The table below lists the distance to the site's neighbours and change in volume per atom of 10 point defects in crystals that contain magnesium. All values were calculated with MACE-MPA-0 using MACE 0.3.16.

```
crystal    crystal structure                                           defect  mean distance to neighbours (Å)  change in volume (%)
KMgF3       cubic perovskite                                         12.5% Bi                           2.2502                   8.4
MgZn2CdO4                R3m                                            25% P                           2.5721                   8.3
Mg7V                   Fm-3m                                         14.3% Na                           3.1592                   2.9
Mg2Zn3O5                 R3m                                          6.67% F                           2.2167                   2.0
MgSbF5                P2_1/c                       Fe-doped, cell of 28 atoms                           2.1237                   1.5
Mg4Zn3O7                R-3m                                         16.7% Al                           1.9751                   1.3
MgSiO3                  C2/m                       Li-doped, cell of 30 atoms                           2.1712                   0.8
MgSiN2                  P3m1                       Al-doped, cell of 36 atoms                           1.7676                   0.4
MgZnO2                 P-6m2                                          6.25% N                           2.0302                   0.0
Mg2ZnO3               I4/mmm  10% Li, +1.6% biaxial strain in the (001) plane                           2.2019                  −0.7
```

The distance to the site's neighbours ranges from 1.7676 Å for Al-doped MgSiN2 to 3.1592 Å for Mg7V with 14.3% Na. If we compare the distance to the site's neighbours with the change in volume per atom, we see a general tendency for a larger distance to the site's neighbours to come with a larger change in volume per atom. We should not read too much into this tendency. For Mg2ZnO3 with 10% Li the distance to the site's neighbours is 2.2019 Å and for Mg4Zn3O7 with 16.7% Al it is 1.9751 Å, so Mg2ZnO3 with 10% Li has the larger distance to the site's neighbours. Its change in volume per atom, however, is smaller, at −0.7 % against 1.3 %. Although KMgF3 with 12.5% Bi and Mg2Zn3O5 with 6.67% F differ little in distance to the site's neighbours (2.2502 Å against 2.2167 Å), their changes in volume per atom are clearly apart: 8.4 % against 2.0 %.